For 9 crystals with the bcc structure, the lattice parameter a, phonon-limited resistivity at 300 K and electron–phonon coupling constant were calculated with PBEsol using the unnamed plane-wave code. The results are collected in the following table.

| crystal | a (Å) | resistivity from phonons at 300 K (μΩ cm) | electron–phonon coupling λ |
|---|---|---|---|
| Ba | 4.882 | 30 | 0.270 |
| Sr | 4.678 | 21 | 0.181 |
| Nb | 3.271 | 16 | 1.390 |
| Ta | 3.280 | 12 | 0.943 |
| Li | 3.435 | 11 | 0.456 |
| K | 5.217 | 6 | 0.125 |
| Mo | 3.131 | 5 | 0.431 |
| W | 3.155 | 5 | 0.299 |
| Na | 4.171 | 4 | 0.182 |

Of all crystals listed, K shows the largest lattice parameter a (5.217 Å). At the other end of the range stands Mo, with 3.131 Å. Crystals with a larger electron–phonon coupling constant tend to have a smaller lattice parameter a, although the relation is not strict. A counterexample is provided by Nb and Mo. The former has the larger electron–phonon coupling constant, 1.390 as opposed to 0.431, but the larger lattice parameter a, 3.271 Å as opposed to 3.131 Å.